For 8 carbon interstitials in crystals that contain nickel, the density of states near the Fermi level, maximum shift of a host atom and defect formation energy were calculated with PBEsol in VASP 6.6.1, and the results are collected in the table.

| crystal | crystal structure | defect | DOS within 0.4 eV of the Fermi level (states/eV per atom) | max. shift of a host atom (Å) | defect formation energy (eV) |
|---|---|---|---|---|---|
| NiSi | Pmmn | C interstitial, cell of 33 atoms | 0.31 | 0.6 | 3.7 |
| CoNiB2 | Amm2 | C interstitial, cell of 25 atoms | 0.43 | 0.3 | 4.3 |
| CoNiSi4 | Pmmn | C interstitial, cell of 25 atoms | 0.23 | 0.3 | 4.0 |
| NiPdP | P-62m | C interstitial, cell of 28 atoms | 0.53 | 0.8 | 4.2 |
| TiAl4Ni | Amm2 | C interstitial, cell of 37 atoms | 0.47 | 0.1 | 0.5 |
| Al2Ni | I4/mmm | C interstitial, cell of 28 atoms | 0.33 | 0.2 | 3.4 |
| CoNi3Si8 | Pmmm | C interstitial, cell of 25 atoms | 0.23 | 0.6 | 3.9 |
| FeNi | P4/mmm | C interstitial, −4.5% biaxial strain in the (001) plane, cell of 33 atoms | 0.92 | 0.1 | 1.0 |

The defect formation energy generally follows the maximum shift of a host atom. A larger maximum shift of a host atom usually comes with a higher defect formation energy, though not in every case. The trend does not hold everywhere. Compared with the C interstitial in CoNiB2, the C interstitial in NiSi has a larger maximum shift of a host atom (0.6 Å against 0.3 Å), but its defect formation energy is lower (3.7 eV against 4.3 eV).

The defects are neutral, and their energies are for atoms exchanged with the pure elements.